Calculations with r2SCAN+D3(BJ)-ATM in the unnamed plane-wave code give the refractive index and band gap shown here. The set holds 12 crystals of four elements. The geometry was not relaxed here. That step used r2SCAN beforehand.

```
crystal	structure	long-wavelength refractive index	band gap (eV)
AlGaIn2P4	Cm	3.0	1.66
Al2Ga3InP6	C2	3.0	1.88
Ac2AsH2Br	P-3m1	2.6	1.86
Ac2PH2Br	P-3m1	2.5	1.96
Ga2TeSeS	Cc	2.5	2.26
Ti2SiGeO8	Immm	2.3	1.62
MgZnSeS	Cc	2.2	2.92
CuCSN	P6_3mc	2.1	2.17
Ac2BrClO2	P4mm	2.0	4.85
Mg2GeSnO6	C2/m	1.9	3.18
Sc2SiGeO7	Cm	1.9	5.03
Na4SeSO8	F222	1.5	4.64
```

As a rule, a larger band gap goes with a lower refractive index. Some crystals may not follow it. One exception is Al2Ga3InP6 compared with Ti2SiGeO8. The band gap of Al2Ga3InP6 is larger (1.88 eV against 1.62 eV). Its refractive index, 3.0, is still higher than the 2.3 of Ti2SiGeO8. Split the table in two. The 3 crystals that contain phosphorus average 2.8 in refractive index, the others 2.1.